### Calculated ionisation energy, minimum direct gap and electron affinity of films with (001) faces that contain iodine

The table lists the ionisation energy, minimum direct gap and electron affinity of 6 films with (001) faces that contain iodine, all calculated with PBEsol in GPAW. All calculations start from structures that PBE had already relaxed.

| crystal | crystal structure | film | ionisation energy (eV) | minimum direct gap (eV) | electron affinity (eV) |
|---|---|---|---|---|---|
| Cs2KI3(001) | – | 11 Å, Cs at the surface | 5.0 | 3.84 | 1.19 |
| Rb2KI3(001) | – | 11 Å, Rb at the surface | 5.5 | 3.87 | 1.65 |
| KI(001) | – | 11 Å, K at the surface | 5.7 | 3.87 | 1.87 |
| CsI3(001) | Pnma | 5.2 Å | 6.0 | 1.98 | 4.08 |
| KNa2I3(001) | – | 11 Å, Na at the surface | 6.1 | 3.35 | 2.80 |
| KIO4(001) | I4_1/a | 13.0 Å | 7.8 | 2.61 | 5.16 |

The electron affinity and the ionisation energy mostly rise together in this table. One exception involves CsI3(001) and KNa2I3(001). Although CsI3(001) has the larger electron affinity, with 4.08 eV against 2.80 eV, its ionisation energy of 6.0 eV is lower than that of KNa2I3(001), 6.1 eV.